**Point defects in crystals that contain carbon: distance to the site's neighbours and change in volume per atom**

With PET-OMAD-S in UPET, we calculate the distance to the site's neighbours and change in volume per atom of 10 point defects in crystals that contain carbon and list them below.

| crystal | crystal structure | defect | mean distance to neighbours (Å) | change in volume (%) |
|---|---|---|---|---|
| Ti2NbCN2 | Imm2 | 25% P | 2.3860 | 9.7 |
| Zr2Al4C5 | R-3m | 25% Cd | 2.3146 | 5.6 |
| HfC | I4/mmm | 25% P, +1% biaxial strain in the (001) plane | 2.3874 | 3.9 |
| Ti3Nb3Al2C4 | P3m1 | 25% Hg | 3.0501 | 1.2 |
| MoSiC2 | P-4m2 | 6.25% B | 2.0444 | 1.0 |
| Si6SnC7 | R3m | 4.76% N | 1.9397 | -0.3 |
| Ta3AlC2 | P6_3/mmc | 5.56% W | 2.1963 | -0.3 |
| TaC | rock salt | Rh-doped, cell of 32 atoms | 2.1903 | -0.6 |
| ZrTa4C5 | R-3m | 25% W | 2.1940 | -1.3 |
| TaSi4C5 | Imm2 | 25% P | 1.8214 | -2.3 |

The distance to the site's neighbours is largest for Ti3Nb3Al2C4 with 25% Hg and smallest for TaSi4C5 with 25% P: 3.0501 Å against 1.8214 Å. Crystals with a larger change in volume per atom mostly have a larger distance to the site's neighbours as well.

Compare Si6SnC7 with 4.76% N and ZrTa4C5 with 25% W. The change in volume per atom of Si6SnC7 with 4.76% N is larger, -0.3 % against -1.3 %, but its distance to the site's neighbours is smaller: 1.9397 Å against 2.1940 Å. The 3 crystals that contain silicon have a mean distance to the site's neighbours of 1.9352 Å, while the others average 2.3884 Å.